### Degree of spin polarisation near the Fermi level, density of states near the Fermi level and net spin moment per atom in crystals that contain sulfur

Here we collect the degree of spin polarisation near the Fermi level, density of states near the Fermi level and net spin moment per atom of 13 crystals that contain sulfur. The values come from calculations with r2SCAN, run in VASP 6.6.1. These calculations start from structures relaxed beforehand with PBE+D3(BJ). Unlike the other columns, the mean atomic mass is not computed. It is fixed by the formula. Some of these crystals exist only on paper. Calculations of this kind do not show which of them can be made.

```
crystal    structure  mean atomic mass (u)  degree of spin polarisation (%)  DOS within 0.2 eV of the Fermi level (states/eV per atom)  net moment per atom (μB)
Fe4Te3S         P4mm                    80                            26.40                                                        0.7                      1.13
Fe4Te3S         Pmm2                    80                            24.04                                                        0.6                      1.20
CoS           P4/nmm                    45                            42.34                                                        0.6                      0.26
MnS           P4/nmm                    43                            16.22                                                        0.5                      0.74
VBiS4          P-6m2                    65                            18.47                                                        0.5                      0.16
TiReSe3S        P3m1                    84                            47.08                                                        0.5                      0.11
V2AsPS6           Cm                    40                            99.84                                                        0.5                      0.40
VPtS4           P2/m                    62                            64.94                                                        0.4                      0.19
TiWTeS3         P3m1                    76                            59.80                                                        0.4                      0.13
FeSbS4         P-6m2                    51                            10.17                                                        0.4                      0.38
ReMo2SeS5       P3m1                    69                            66.19                                                        0.3                      0.09
VSn2Se3S3       P3m1                    69                            77.98                                                        0.3                      0.11
VWSeS3          P3m1                    68                            51.31                                                        0.1                      0.16
```

The density of states near the Fermi level and the net spin moment per atom tend to rise together. A higher density of states near the Fermi level usually goes with a larger net spin moment per atom. VBiS4 and FeSbS4 break the pattern. The density of states near the Fermi level is 0.5 states/eV per atom for VBiS4 and 0.4 states/eV per atom for FeSbS4. The net spin moment per atom is 0.16 μB for VBiS4 and 0.38 μB for FeSbS4, so that of VBiS4 is smaller. In this table, the net spin moment per atom of Fe4Te3S (Pmm2) is the largest, at 1.20 μB. That of ReMo2SeS5 is the smallest, at 0.09 μB.